Table of calculated mean nearest-neighbour distance and formation energy: crystals of space group P4/mmm

The table reports mean nearest-neighbour distance and formation energy for 6 crystals of space group P4/mmm. These values were not measured but calculated, with SCAN in VASP. The mean atomic mass listed in the table is obtained from the formula alone, not from the calculations.

\begin{tabular}{lrrr}
\hline
crystal & mean atomic mass (u) & mean nearest-neighbour distance (Å) & formation energy (eV/atom) \\
\hline
SrTi2SnO6 & 39.81 & 2.1147 & -2.975 \\
Ba2HfTiO6 & 59.70 & 2.1743 & -3.615 \\
NbAl5Rh4 & 63.95 & 2.5821 & -1.140 \\
AlTlBi2 & 162.33 & 3.3651 & 0.265 \\
GaTlBi2 & 173.02 & 3.3397 & 0.158 \\
InTlBi2 & 184.29 & 3.3821 & 0.065 \\
\hline
\end{tabular}

The largest mean nearest-neighbour distance in the table is found for InTlBi2 (3.3821 Å), and the smallest mean nearest-neighbour distance for SrTi2SnO6 (2.1147 Å). In most cases, the mean nearest-neighbour distance is larger where the mean atomic mass is higher.

An exception to this tendency is provided by GaTlBi2 and AlTlBi2: GaTlBi2 has the higher mean atomic mass of the two (173.02 u against 162.33 u), yet its mean nearest-neighbour distance (3.3397 Å) is smaller than that of AlTlBi2 (3.3651 Å). Along the series AlTlBi2 3.3651 Å, GaTlBi2 3.3397 Å, InTlBi2 3.3821 Å, in which one element is replaced by the next member of its group, the mean nearest-neighbour distance does not change monotonically.